## Calculated lattice parameter a and density of crystals with the spinel structure

The following values of lattice parameter a and density were obtained from MACE-MPA-0 calculations in MACE 0.3.16 for 8 crystals with the spinel structure. The mean atomic mass follows from the chemical formula alone and is not a result of the calculations.

```json
[
  {"crystal": "La2CdS4", "mean atomic mass (u)": 74.07, "a (Å)": 11.7897, "density (g/cm³)": 4.20},
  {"crystal": "MgIr2O4", "mean atomic mass (u)": 67.53, "a (Å)": 8.6958, "density (g/cm³)": 9.55},
  {"crystal": "CdAl2O4", "mean atomic mass (u)": 32.91, "a (Å)": 8.4549, "density (g/cm³)": 5.06},
  {"crystal": "Y2CdS4", "mean atomic mass (u)": 59.78, "a (Å)": 11.3347, "density (g/cm³)": 3.82},
  {"crystal": "FeNi2S4", "mean atomic mass (u)": 43.07, "a (Å)": 9.3724, "density (g/cm³)": 4.86},
  {"crystal": "Mg2GeO4", "mean atomic mass (u)": 26.46, "a (Å)": 8.3768, "density (g/cm³)": 4.19},
  {"crystal": "CoNi2O4", "mean atomic mass (u)": 34.33, "a (Å)": 8.3105, "density (g/cm³)": 5.56},
  {"crystal": "Sc2CdS4", "mean atomic mass (u)": 47.22, "a (Å)": 10.8540, "density (g/cm³)": 3.43}
]
```

In most cases, the crystals with a higher mean atomic mass are also those with a larger lattice parameter a. The tendency does not hold for every pair. For MgIr2O4, the mean atomic mass is higher than for Sc2CdS4 (67.53 u and 47.22 u), but the lattice parameter a is smaller (8.6958 Å and 10.8540 Å).

Averaged over the 4 crystals that contain sulfur, the lattice parameter a is 10.8377 Å. For the remaining crystals the mean is 8.4595 Å. The series Sc2CdS4 10.8540 Å, Y2CdS4 11.3347 Å, La2CdS4 11.7897 Å exchanges one element for the next heavier member of its group. At each step, the lattice parameter a becomes larger. The lattice parameter a ranges from 8.3105 Å for CoNi2O4 to 11.7897 Å for La2CdS4.